# Calculated maximum atomic spin moments of crystals of space group Pmmm

For 9 crystals of space group Pmmm, the maximum atomic spin moments were calculated with PBE in FLEUR MaX-R8.1, and the results are collected in the table. Unlike the other columns, the mean atomic mass is not calculated but taken from the formula of each crystal.

```
crystal     mean atomic mass (u)  max. spin moment of an atom (μB)
Fe3Co4Pt5                    115                              3.05
Fe4Co2AgAu                    81                              2.71
Mn3Fe9Co4                     56                              2.49
TiVO4                         27                              0.92
MgFeO2                        28                              3.39
ZnFeNi2                       60                              2.78
CaFeO2                        32                              3.45
Fe3Co4Pd5                     78                              3.09
Fe3Co4Ni5                     58                              2.78
```

Among these crystals, the maximum atomic spin moment is largest for CaFeO2 and smallest for TiVO4, at 3.45 μB and 0.92 μB respectively. No consistent pattern links the maximum atomic spin moment to the mean atomic mass in these data.